For 9 crystals of three elements I have put together the elastic constant C12 and estimated Vickers hardness below. None of these numbers are measured. They come from PET-MAD-S 1.6+D3(BJ) calculations run in UPET.

| crystal | structure | C12 (GPa) | estimated Vickers hardness (GPa) |
|---|---|---|---|
| GaAlAs2 | P3m1 | 47 | 6.08 |
| AlGa4As5 | I-4 | 40 | 6.18 |
| Al2PN | R3m | 61 | 10.25 |
| In5As3P2 | R3m | 44 | 3.91 |
| B7Sb4P3 | R3m | 67 | 15.81 |
| Al5As3P2 | I-4m2 | 27 | 6.50 |
| In5SbAs4 | I-4m2 | 28 | 3.53 |
| GaAlN2 | P3m1 | 128 | 17.86 |
| Si3Ge3N8 | R-3m | 130 | 32.13 |

There is a tendency for a higher estimated Vickers hardness to go with a higher elastic constant C12. It is a tendency, not a strict rule. An example that does not fit is Al5As3P2, whose estimated Vickers hardness of 6.50 GPa is higher than the 3.91 GPa of In5As3P2, while its elastic constant C12, at 27 GPa, is lower than the 44 GPa of In5As3P2. Si3Ge3N8 has the highest estimated Vickers hardness in the table, at 32.13 GPa. The lowest estimated Vickers hardness belongs to In5SbAs4, at 3.53 GPa. The 5 crystals that contain arsenic have a mean estimated Vickers hardness of 5.24 GPa, the others one of 19.01 GPa.